Results for point defects in crystals that contain gallium, maximum gap near the Fermi level and maximum atomic spin moment

This log entry collects the maximum gap near the Fermi level and maximum atomic spin moment of 8 point defects in crystals that contain gallium, calculated at the PBE0 level in the unnamed plane-wave code. Before these calculations, all crystal structures had been relaxed with PBEsol.

```
crystal     crystal structure                            defect  max. gap near the Fermi level (eV)  max. spin moment of an atom (μB)
GaN               zinc blende        Fe-doped, cell of 32 atoms                                 3.5                              3.74
Ga3AlN4                    Cm        Fe-doped, cell of 32 atoms                                 4.0                              3.74
Sc2GaInO6                  R3        Cd-doped, cell of 40 atoms                                 4.2                              0.14
Sc2GaIn2N5                R3m  N interstitial, cell of 31 atoms                                 1.3                              0.18
Al2GaInO6                  Cm        Pb-doped, cell of 40 atoms                                 2.0                              0.15
Cs2LiGaF6               P-3m1      Cs vacancy, cell of 29 atoms                                 8.6                              0.07
AlGaO3                     Cm        Pb-doped, cell of 30 atoms                                 1.9                              0.16
TaGaCd2P4                Pmm2        Ge-doped, cell of 32 atoms                                 0.9                              0.14
```

Among the 3 crystals that contain nitrogen, the mean maximum atomic spin moment comes to 2.55 μB, while the others have a mean of 0.13 μB. For this set, maximum gap near the Fermi level shows no obvious dependence on maximum atomic spin moment.